## Table of distance to the site's neighbours, change in volume per atom and substitution energy for mercury-doped crystals that contain oxygen

The distance to the site's neighbours, change in volume per atom and substitution energy were calculated for 17 mercury-doped crystals that contain oxygen. The method is MACE-MPA-0. The program is MACE.

```
crystal     crystal structure                      defect  mean distance to neighbours (Å)  change in volume (%)  substitution energy (eV)
AlGaO3                    R3c  Hg-doped, cell of 40 atoms                           2.2782                 2.906                       5.8
ScGa2InO6                  R3  Hg-doped, cell of 40 atoms                           2.4564                 0.971                       3.8
NaBiO3                    R-3  Hg-doped, cell of 30 atoms                           2.4556                 0.570                       2.3
CaAl2O4                P2_1/m  Hg-doped, cell of 56 atoms                           2.2341                 3.467                       9.6
In2Si2O7                 C2/m  Hg-doped, cell of 33 atoms                           2.3987                 1.808                       4.2
LuCu2O4                I4_1/a  Hg-doped, cell of 28 atoms                           2.2371                 3.636                       1.5
ScGaCu2O4               P-3m1  Hg-doped, cell of 32 atoms                           2.3439                 4.616                       4.3
Al3GaO6                    R3  Hg-doped, cell of 40 atoms                           2.2578                 3.023                       6.0
LaAlO3                   R-3c  Hg-doped, cell of 70 atoms                           2.2194                 3.216                       9.7
AlIn3O6                    R3  Hg-doped, cell of 40 atoms                           2.4263                 0.843                       3.5
Li2TaNbO6                  R3  Hg-doped, cell of 40 atoms                           2.4330                 3.296                       4.7
GaInCu2O4               P-3m1  Hg-doped, cell of 32 atoms                           2.3563                 4.892                       4.0
Ga2InCuO4               P-6m2  Hg-doped, cell of 32 atoms                           2.2946                 4.136                       5.1
LaInCu2O4                C2/m  Hg-doped, cell of 32 atoms                           2.5938                 2.151                       2.6
Al2Ga2SiO8                 Cm  Hg-doped, cell of 26 atoms                           2.3086                11.224                       8.6
NaLiNb2O6                  R3  Hg-doped, cell of 40 atoms                           2.4414                 2.133                       3.9
MgAlInO4                  R3m  Hg-doped, cell of 28 atoms                           2.2151                 4.758                       7.4
```

The distance to the site's neighbours ranges from 2.2151 Å for Hg-doped MgAlInO4 to 2.5938 Å for Hg-doped LaInCu2O4. The distance to the site's neighbours and the substitution energy tend to move in opposite directions. A larger distance to the site's neighbours mostly goes with a lower substitution energy. Compare Hg-doped Li2TaNbO6 and Hg-doped LuCu2O4. Hg-doped Li2TaNbO6 has a larger distance to the site's neighbours, 2.4330 Å against 2.2371 Å. Yet its substitution energy is higher, 4.7 eV against 1.5 eV. The 7 crystals that contain aluminium have a mean distance to the site's neighbours of 2.2771 Å. The others have a mean of 2.4011 Å.

Defect energies here are for neutral defects. Atoms come from or go to the pure elements.